The degree of spin polarisation near the Fermi level and volume per atom given here for 6 crystals of space group P-4m2 come from PBEsol calculations in VASP.

```
crystal     degree of spin polarisation (%)  volume per atom (Å³)
Y2Ti2S3O3                                 9                  16.6
MnAl2ReSi2                               11                  14.9
Mn2CuAgAs2                               23                  14.9
Mn2Au3Rh3                                35                  14.7
Fe2Ni3Pt3                                57                  12.6
TiTaO4                                   82                  10.1
```

A larger volume per atom tends to go with a lower degree of spin polarisation near the Fermi level. The volume per atom ranges from 10.1 Å³ for TiTaO4 to 16.6 Å³ for Y2Ti2S3O3.

These calculations say nothing about whether every crystal listed can be made. Some of them exist only on paper.